For 10 crystals that contain lead, the mean nearest-neighbour distance, effective electron mass and density were calculated with r2SCAN+rVV10 using the unnamed code. The values are given below. The mean atomic mass in the table is not a result of the calculations but follows directly from the formula.

| crystal | structure | mean nearest-neighbour distance (Å) | electron mass (mₑ) | density (g/cm³) | mean atomic mass (u) |
|---|---|---|---|---|---|
| MgPbO2 | P4mm | 2.127 | 0.418 | 6.24 | 65.9 |
| ZnCdPb2O4 | I4mm | 2.174 | 0.322 | 7.91 | 82.0 |
| MgCdPb2O4 | I4mm | 2.175 | 0.378 | 7.29 | 76.9 |
| CaPbO3 | R-3 | 2.176 | 0.372 | 6.86 | 59.1 |
| ZrHf2Pb3O9 | P-3m1 | 2.217 | 0.287 | 9.53 | 80.9 |
| Sr3PbO4 | I4mm | 2.366 | 0.707 | 6.56 | 66.8 |
| SiSnPb2P4 | I-4 | 2.449 | 0.323 | 5.82 | 85.6 |
| SnPbCl4 | P4/nmm | 2.763 | 0.368 | 5.00 | 78.0 |
| Sn3Pb3Te2SeS3 | Cm | 2.880 | 0.166 | 6.88 | 117.3 |
| RbPb2AsBr2 | P-6m2 | 3.175 | 0.167 | 6.18 | 122.4 |

The largest effective electron mass in the table is found for Sr3PbO4 (0.707 mₑ), and the smallest effective electron mass for Sn3Pb3Te2SeS3 (0.166 mₑ). Effective electron mass and mean atomic mass run roughly against each other: the crystals with a larger effective electron mass mostly have a lower mean atomic mass. Exceptions exist, such as Sr3PbO4 compared with CaPbO3. The effective electron mass of Sr3PbO4 (0.707 mₑ) is larger than that of CaPbO3 (0.372 mₑ), but its mean atomic mass (66.8 u) is higher than 59.1 u. Likewise, for SiSnPb2P4 and ZrHf2Pb3O9 the effective electron mass is larger for SiSnPb2P4 (0.323 mₑ against 0.287 mₑ), while the mean atomic mass of SiSnPb2P4 is higher (85.6 u against 80.9 u). A mean effective electron mass of 0.414 mₑ is obtained for the 6 crystals that contain oxygen, compared with 0.256 mₑ for the others.